**Results for crystals of four elements: electronic permittivity and formation energy**

For 10 crystals of four elements we calculated electronic permittivity and formation energy with PBEsol, using the unnamed plane-wave code, and collected the results in the table.

| crystal | structure | electronic relative permittivity | formation energy (eV/atom) |
|---|---|---|---|
| LiGeBO4 | I-4 | 3.1 | −2.16 |
| ZnAg2SiS4 | Pmn2_1 | 6.8 | −0.51 |
| Sc3Ga2InN6 | C2/m | 9.1 | −1.00 |
| Sr4GeSnO8 | C2/m | 4.1 | −2.51 |
| Ba2TaBiO6 | R-3 | 5.7 | −2.62 |
| Sr2SiGeO6 | Fm-3m | 4.3 | −2.61 |
| Cs2LiGaH6 | P-3m1 | 4.0 | −0.24 |
| Sc2AlIn2N5 | C2/m | 8.7 | −0.93 |
| Ti2SiGeO8 | I-4m2 | 5.9 | −2.58 |
| Ba2HfTiO6 | Fm-3m | 5.6 | −3.32 |

The electronic permittivities do not follow the formation energies in any recognisable pattern.